Films with (110) faces: band gap, surface energy and ionisation energy

Calculations with SIESTA 5.4.2 at the PBE level have now been completed for 9 films with (110) faces, and the table gives their band gap, surface energy and ionisation energy.

| crystal | crystal structure | film | band gap (eV) | surface energy (J/m²) | ionisation energy (eV) |
|---|---|---|---|---|---|
| AlCuTe2(110) | I-42d | 6.5 Å | 0.313 | 0.308 | 5.064 |
| ZnSe2(110) | Pa-3 | 4.5 Å | 1.061 | 0.286 | 5.307 |
| GaCuSe2(110) | I-42d | 8.1 Å | 1.115 | 0.375 | 5.122 |
| InCuSe2(110) | I-42d | 4.1 Å | 1.290 | 0.311 | 5.296 |
| TiO2(110) | I4_1/amd | 6.7 Å | 2.168 | 1.268 | 6.296 |
| BeSiN2(110) | I-42d | 7.2 Å | 2.193 | 2.708 | 6.078 |
| ZnBeO2(110) | I-42d | 7.6 Å | 2.749 | 1.425 | 6.137 |
| LaTaN2F2(110) | Cmc2_1 | 7.5 Å | 2.763 | 0.896 | 4.645 |
| ZrSiO4(110) | I4_1/amd | 4.7 Å | 3.777 | 1.219 | 7.693 |

The largest band gap in the table belongs to ZrSiO4(110), at 3.777 eV, and the smallest to AlCuTe2(110), at 0.313 eV. As a rule, a higher surface energy goes along with a larger band gap in this table. The trend does not hold for BeSiN2(110) and ZrSiO4(110). Although BeSiN2(110) has the higher surface energy (2.708 J/m² against 1.219 J/m²), its band gap is smaller: 2.193 eV against 3.777 eV. For the rest of the table the mean band gap is 2.452 eV, whereas the 3 crystals that contain copper average 0.906 eV.